# Calculated densities for crystals of space group P-3m1

Calculated values of densities for 16 crystals of space group P-3m1 follow. Method: PBE, program: the unnamed code. The mean atomic mass is not a calculated result. It follows from the formula.

| crystal | mean atomic mass (u) | density (g/cm³) |
|---|---|---|
| Si2S3 | 30.47 | 2.7 |
| Ag2Sb3 | 116.20 | 7.5 |
| Ge2BiP3 | 74.53 | 6.3 |
| Na3Te2 | 64.83 | 3.3 |
| In7O | 102.47 | 6.9 |
| Hf2H5 | 51.72 | 8.1 |
| Se | 78.97 | 5.1 |
| CsGaCl2 | 68.38 | 3.2 |
| Cd4SnO2 | 85.76 | 6.6 |
| Zr2Pd2Te3 | 111.16 | 7.8 |
| K3W2 | 96.99 | 3.8 |
| Hf3NbO2 | 110.06 | 11.8 |
| VMoSe4 | 77.13 | 5.7 |
| Ga2SnO2 | 58.03 | 6.0 |
| Bi2Te2O | 137.83 | 8.2 |
| Mg2Si3N3 | 21.86 | 2.8 |

The density ranges from 2.7 g/cm³ for Si2S3 to 11.8 g/cm³ for Hf3NbO2. The density and the mean atomic mass tend to increase together across the table. Compare Hf2H5 with K3W2: density 8.1 g/cm³ and 3.8 g/cm³, mean atomic mass 51.72 u and 96.99 u. Here the higher density comes with the lower mean atomic mass. Although the atoms of K3W2 are heavier on average than those of Hf2H5, K3W2 is less dense. The volume per atom is 42.40 Å³ against 10.54 Å³, and since density is mean atomic mass divided by volume per atom, this explains the difference. The 5 crystals that contain oxygen have a mean density of 7.9 g/cm³, the others one of 5.1 g/cm³.